PET-OMAD-S calculations in UPET supplied the maximum zone-centre phonon frequency without LO shift, Young's modulus, bulk modulus and density of the 9 crystals of space group Cm in the following table.

<table>
<tr><th>crystal</th><th>max. phonon at Γ, no LO shift (cm⁻¹)</th><th>Young's modulus (GPa)</th><th>bulk modulus (GPa)</th><th>density (g/cm³)</th></tr>
<tr><td>GaB4P5</td><td>757</td><td>246.7</td><td>141.2</td><td>3.440</td></tr>
<tr><td>Si9GeC2</td><td>731</td><td>158.8</td><td>107.3</td><td>2.948</td></tr>
<tr><td>Ta2NbMoC4</td><td>713</td><td>401.1</td><td>301.0</td><td>11.512</td></tr>
<tr><td>LuScIn2N4</td><td>557</td><td>283.6</td><td>186.7</td><td>8.544</td></tr>
<tr><td>Ga3In3Sb5N</td><td>538</td><td>60.0</td><td>51.5</td><td>5.898</td></tr>
<tr><td>TaNbMo4P6</td><td>409</td><td>278.5</td><td>205.6</td><td>8.034</td></tr>
<tr><td>Nb2AsP</td><td>390</td><td>218.8</td><td>166.8</td><td>7.390</td></tr>
<tr><td>Ga3In3As2P4</td><td>349</td><td>84.8</td><td>65.2</td><td>4.847</td></tr>
<tr><td>Sn4Te2SeS5</td><td>294</td><td>48.1</td><td>34.4</td><td>5.255</td></tr>
</table>

On the whole, the bulk modulus is higher where the density is higher. A departure from this is found for Ga3In3Sb5N and GaB4P5. Although the density of Ga3In3Sb5N is higher (5.898 g/cm³ versus 3.440 g/cm³), its bulk modulus is lower (51.5 GPa versus 141.2 GPa).

Another exception is found for Sn4Te2SeS5 and Si9GeC2. The density of Sn4Te2SeS5 (5.255 g/cm³) is higher than that of Si9GeC2 (2.948 g/cm³), whereas the bulk modulus of Sn4Te2SeS5, at 34.4 GPa, is lower than the 107.3 GPa obtained for Si9GeC2. Averaged over the 3 crystals that contain niobium, the density is 8.979 g/cm³, against 5.155 g/cm³ for the others.